Point defects in crystals that contain nickel: outward shift of the neighbours, defect formation energy and maximum shift of a host atom

VASP 6.6.1 calculations at the PBE level gave the outward shift of the neighbours, defect formation energy and maximum shift of a host atom of 14 point defects in crystals that contain nickel shown in the table.

```
crystal     crystal structure                                                                      defect  mean outward shift of neighbours (Å)  defect formation energy (eV)  max. shift of a host atom (Å)
K2NiF4                 I4/mmm                                   F vacancy (2-fold site), cell of 27 atoms                                  -0.1                          4.68                           0.31
Ni2SiO4                spinel                                                 O vacancy, cell of 27 atoms                                   0.0                          4.58                           0.11
NiS                  P4_2/mmc                                          Ni-on-S antisite, cell of 32 atoms                                   0.1                          3.17                           0.08
Co3NiSi8                Pm-3m                                                Co vacancy, cell of 23 atoms                                   0.0                          2.81                           0.04
FeNiSi4                  R-3m                                         Si-on-Ni antisite, cell of 24 atoms                                   0.1                          2.20                           0.12
Hf2NiPtGe2              P-4m2                                                Ni vacancy, cell of 23 atoms                                  -0.1                          1.88                           0.18
Ni2P                    P-62m                           P-on-Ni antisite (11-fold site), cell of 27 atoms                                   0.0                          1.68                           0.32
SrNi2As2               I4/mmm  Ni-on-As antisite, +3% biaxial strain in the (001) plane, cell of 25 atoms                                  -0.1                          1.66                           0.24
Zn3Ni2Si                Fd-3m                                                Ni vacancy, cell of 23 atoms                                   0.0                          1.43                           0.06
Mg2Ni3P                  R-3m                                          P-on-Mg antisite, cell of 24 atoms                                   0.0                          0.92                           0.26
InNi6As                P4/mmm                                         In-on-As antisite, cell of 32 atoms                                   0.1                          0.87                           0.09
VNiSi            half-Heusler                                         Ni-on-Si antisite, cell of 24 atoms                                   0.1                          0.83                           0.10
CoNiCu4                  R-3m                                                Ni vacancy, cell of 23 atoms                                  -0.1                          0.06                           0.15
Fe3Co2Ni                 Cmmm                                         Fe-on-Co antisite, cell of 24 atoms                                   0.0                          0.04                           0.01
```

No clear relation between the defect formation energy and the maximum shift of a host atom can be seen in this table. With 4.68 eV, the F vacancy in K2NiF4 has the highest defect formation energy in the table, while the Fe-on-Co antisite in Fe3Co2Ni has the lowest, 0.04 eV.